Below are density, minimum optical phonon frequency and shear modulus of 15 crystals of space group C222, all computed with PET-OMat-S using UPET 0.3.1.

\begin{tabular}{lrrr}
\hline
crystal & density (g/cm³) & min. optical phonon at Γ (cm⁻¹) & shear modulus (GPa) \\
\hline
TaW2Ge6 & 11.51 & 101.5 & 90.43 \\
Ta2NbSi2Ge4 & 9.31 & 95.9 & 104.50 \\
TaNb2Ge6 & 8.98 & 93.5 & 92.56 \\
Hf2CoNi3Si4 & 8.67 & 95.3 & 73.97 \\
ZnPtSn8 & 7.85 & 40.0 & 14.89 \\
Ta2VSi6 & 7.60 & 119.0 & 128.57 \\
ZrHf2TaSi8 & 7.41 & 92.5 & 96.98 \\
ZnFeSn8 & 7.36 & 37.4 & 19.83 \\
ZrHf3O8 & 7.33 & 112.5 & 51.82 \\
TaMo2Si6 & 7.18 & 150.8 & 132.49 \\
Zr2CoNi2RuSi4 & 6.70 & 108.8 & 79.73 \\
Zn3Te2Se & 5.93 & 51.5 & 27.01 \\
Nb2CrSi6 & 5.39 & 154.7 & 121.08 \\
Nb2VSi6 & 5.27 & 146.8 & 122.67 \\
ZrTi2NbO8 & 4.34 & 92.3 & 37.48 \\
\hline
\end{tabular}

With 132.49 GPa, TaMo2Si6 tops the table in shear modulus. At the bottom is ZnPtSn8, with 14.89 GPa. Broadly, a crystal with a higher minimum optical phonon frequency also has a higher shear modulus. This does not hold for ZrHf3O8 and ZrHf2TaSi8. Although ZrHf3O8 has the higher minimum optical phonon frequency (112.5 cm⁻¹ against 92.5 cm⁻¹), its shear modulus of 51.82 GPa is lower than the 96.98 GPa of ZrHf2TaSi8. These calculations say nothing about whether all of the crystals can be made. Some are known only on paper.